## Results for crystals of space group Pbca that contain oxygen: lattice parameter b, minimum direct gap and mean nearest-neighbour distance

The unnamed code was used with r2SCAN+SOC to calculate the lattice parameter b, minimum direct gap and mean nearest-neighbour distance of 7 crystals of space group Pbca that contain oxygen. The table gives the results. The mean atomic mass was worked out from the formula. The calculations did not produce it.

```
crystal	mean atomic mass (u)	b (Å)	minimum direct gap (eV)	mean nearest-neighbour distance (Å)
SiO2	20.03	8.28	6.874	1.754
TiO2	26.62	9.19	2.738	1.878
GeO2	34.88	8.79	2.941	1.869
ZrO2	41.07	9.98	4.371	2.057
SnO2	50.24	9.63	2.035	2.045
LaTaO4	63.98	7.96	3.219	2.033
HfO2	70.16	9.85	4.921	2.045
```

In lattice parameter b, ZrO2 leads the table with 9.98 Å. LaTaO4 comes last with 7.96 Å. The lattice parameter b tends to follow the mean nearest-neighbour distance. It is mostly larger where the mean nearest-neighbour distance is larger. Check LaTaO4 and GeO2 for yourself. LaTaO4 has the larger mean nearest-neighbour distance (2.033 Å, against 1.869 Å for GeO2), yet its lattice parameter b (7.96 Å) is smaller than that of GeO2 (8.79 Å).